Computed densities of states near the Fermi level of selected crystals of space group P4_2/mmc

We calculated the densities of states near the Fermi level of 12 crystals of space group P4_2/mmc with r2SCAN in GPAW, and the table summarizes the results. No calculation was needed for the mean atomic mass, since it follows from the formula.

\begin{tabular}{lrr}
\hline
crystal & mean atomic mass (u) & DOS within 0.2 eV of the Fermi level (states/eV per atom) \\
\hline
MnPtAs & 108.31 & 0.36 \\
TiH & 24.44 & 0.48 \\
TaPtMo2 & 141.98 & 1.09 \\
TiPtMo2 & 108.71 & 1.22 \\
SnS & 75.38 & 0.50 \\
MnPtGe & 107.55 & 0.36 \\
CuO & 39.77 & 0.54 \\
NbPtMo2 & 119.97 & 1.16 \\
MnPtBi & 153.00 & 0.41 \\
MnPtSn & 122.91 & 0.36 \\
MnPtSb & 123.93 & 0.39 \\
ZrH & 46.12 & 0.44 \\
\hline
\end{tabular}

The mean atomic mass and the density of states near the Fermi level do not appear to be related in any clear way for these crystals.